This table collects calculated density and mean nearest-neighbour distance for 8 crystals that contain thorium. The calculations used SevenNet-0 and were carried out in SevenNet.

| crystal | structure | density (g/cm³) | mean nearest-neighbour distance (Å) |
|---|---|---|---|
| ThB6 | Pm-3m | 7.10 | 1.8217 |
| ThGeO4 | I4_1/amd | 6.95 | 1.8768 |
| Th2Cd | I4/mcm | 10.57 | 3.1853 |
| ThSeO | P4/nmm | 9.35 | 2.6563 |
| ThPd | Pnma | 11.40 | 2.9887 |
| Th4CdCu | I422 | 10.91 | 3.1019 |
| Th2AsPTe2 | P-4m2 | 8.45 | 3.0844 |
| ThSiO4 | I4_1/amd | 6.55 | 1.7745 |

The mean nearest-neighbour distance mostly increases along with the density, with some exceptions. One exception is ThPd compared with Th2Cd. Its density of 11.40 g/cm³ exceeds the 10.57 g/cm³ of Th2Cd, while its mean nearest-neighbour distance of 2.9887 Å is smaller than the 3.1853 Å of Th2Cd. Of the crystals in the table, Th2Cd has the largest mean nearest-neighbour distance, at 3.1853 Å, and ThSiO4 has the smallest mean nearest-neighbour distance, at 1.7745 Å.